# The elastic constant C13, elastic constant C12, density and elastic constant C33 of crystals of space group P4mm that contain ruthenium

Here we compare 8 crystals of space group P4mm that contain ruthenium by their elastic constant C13, elastic constant C12, density and elastic constant C33. The values are not measured but calculated, with PET-OMat-S in UPET.

| crystal | C13 (GPa) | C12 (GPa) | density (g/cm³) | C33 (GPa) |
|---|---|---|---|---|
| TiAlIrRu | 132.1 | 168 | 10.747 | 391.9 |
| TiTaCuRu | 154.0 | 135 | 10.870 | 238.1 |
| PtRuSiGe | 146.0 | 207 | 11.109 | 257.3 |
| CuRuMo2 | 196.0 | 214 | 10.267 | 313.1 |
| CrInCuRu | 98.3 | 123 | 8.942 | 166.8 |
| TiNiIrRu | 215.8 | 247 | 12.015 | 304.8 |
| Al4CoRh2Ru | 120.0 | 120 | 7.521 | 330.5 |
| Ni2Ru2SiGe | 171.1 | 228 | 9.047 | 318.8 |

As a rule, though not always, the crystals whose elastic constant C13 is higher are also those whose elastic constant C12 is higher. The tendency has exceptions. One is TiTaCuRu, which has a higher elastic constant C13 than TiAlIrRu (154.0 GPa against 132.1 GPa) but an elastic constant C12 of 135 GPa, lower than the 168 GPa of TiAlIrRu. The highest elastic constant C12 in the table belongs to TiNiIrRu, at 247 GPa, and the lowest to Al4CoRh2Ru, at 120 GPa.